# Worked example: elastic constant C11, minimum optical phonon frequency and elastic constant C12 of crystals that contain indium

The table below lists the elastic constant C11, minimum optical phonon frequency and elastic constant C12 of 6 crystals that contain indium. All values were calculated with PET-OMat-S in UPET.

| crystal | structure | C11 (GPa) | min. optical phonon at Γ (cm⁻¹) | C12 (GPa) |
|---|---|---|---|---|
| Ga3InBSb5 | R3m | 79.88 | 28 | 30.1 |
| GdInN2 | R-3m | 262.24 | 88 | 95.7 |
| In7Ni4Cu3 | P3m1 | 39.93 | 11 | 50.4 |
| In3Ni2Au3Pd4 | P3m1 | 190.58 | 31 | 118.6 |
| In4NiCu7 | P-3m1 | 170.23 | 25 | 89.8 |
| Al4InSb2As3 | R3m | 99.20 | 37 | 34.5 |

Of all crystals in the table, GdInN2 has the highest minimum optical phonon frequency, 88 cm⁻¹, while In7Ni4Cu3 has the lowest minimum optical phonon frequency, 11 cm⁻¹. As a rule, crystals with a higher elastic constant C11 are seen to have a higher minimum optical phonon frequency as well, although there are exceptions. The trend does not hold everywhere. Compared with Al4InSb2As3, In3Ni2Au3Pd4 has a higher elastic constant C11 (190.58 GPa against 99.20 GPa), but its minimum optical phonon frequency is lower (31 cm⁻¹ against 37 cm⁻¹). For the 3 crystals that contain nickel, the minimum optical phonon frequency averages 22 cm⁻¹. The remaining crystals average 51 cm⁻¹.